Using GPAW 26.7.0 at the LDA level, we calculated the Fermi velocities of 8 crystals with the rock-salt structure. The results are tabulated below. Structural relaxation was carried out separately, using PBEsol, before the properties were calculated. The calculations do not produce the mean atomic mass, which is determined by the formula of each crystal.

```
crystal  mean Fermi velocity (×10⁵ m/s)  mean atomic mass (u)
PbBi                             13.040                   208
InSb                             10.110                   118
InSe                              8.958                    97
TaC                               9.532                    96
LaS                               7.186                    85
NbC                               8.147                    52
CoSi                              4.326                    44
NiH                               4.424                    30
```

The Fermi velocity and the mean atomic mass broadly move together: crystals with a higher Fermi velocity mostly show a higher mean atomic mass. TaC and InSe go against this tendency. TaC has the higher Fermi velocity (9.532 ×10⁵ m/s against 8.958 ×10⁵ m/s), yet its mean atomic mass is lower (96 u against 97 u). In terms of Fermi velocity, the extremes are PbBi (13.040 ×10⁵ m/s) and CoSi (4.326 ×10⁵ m/s).